Below are Young's modulus, minimum optical phonon frequency, maximum zone-centre phonon frequency without LO shift and bulk modulus for 12 crystals of three elements. The values were computed with PET-OMat-S, using UPET.

```
crystal    structure  Young's modulus (GPa)  min. optical phonon at Γ (cm⁻¹)  max. phonon at Γ, no LO shift (cm⁻¹)  bulk modulus (GPa)
InAu10Bi          C2                  43.07                               26                                 133.9              110.15
Co2AuSn       P4/mmm                 161.51                               87                                 222.8              143.21
Co2NiPt3        Cmmm                 243.41                               91                                 224.0              176.21
FePdRh2         P4mm                 221.52                               97                                 230.5              170.07
MnFe2Co         Pmmm                 152.11                              132                                 244.3               81.93
Mn3Fe3Sn2       P4mm                 130.79                              111                                 255.2               64.69
MnNi5Pd6      P4/mmm                 193.87                               46                                 259.9              166.56
Co4GeSn       Pmc2_1                 168.89                               82                                 277.1              163.69
Ni8Si7Ge          Pm                 158.93                               99                                 399.9              160.37
TaW3Si8         Immm                 364.82                              143                                 411.1              205.12
Si9SnC2           Cm                 148.15                               68                                 711.5               99.25
ReTcO6        P4/mmm                 304.01                               39                                 847.8              221.62
```

Crystals with a higher bulk modulus mostly have a higher Young's modulus as well. The tendency does not hold for InAu10Bi and MnFe2Co. Although the bulk modulus of InAu10Bi (110.15 GPa) is higher than that of MnFe2Co (81.93 GPa), its Young's modulus (43.07 GPa) is lower than that of MnFe2Co (152.11 GPa). The 3 crystals that contain manganese have a mean bulk modulus of 104.39 GPa, the others one of 161.08 GPa. Bulk modulus: maximum 221.62 GPa (ReTcO6), minimum 64.69 GPa (Mn3Fe3Sn2).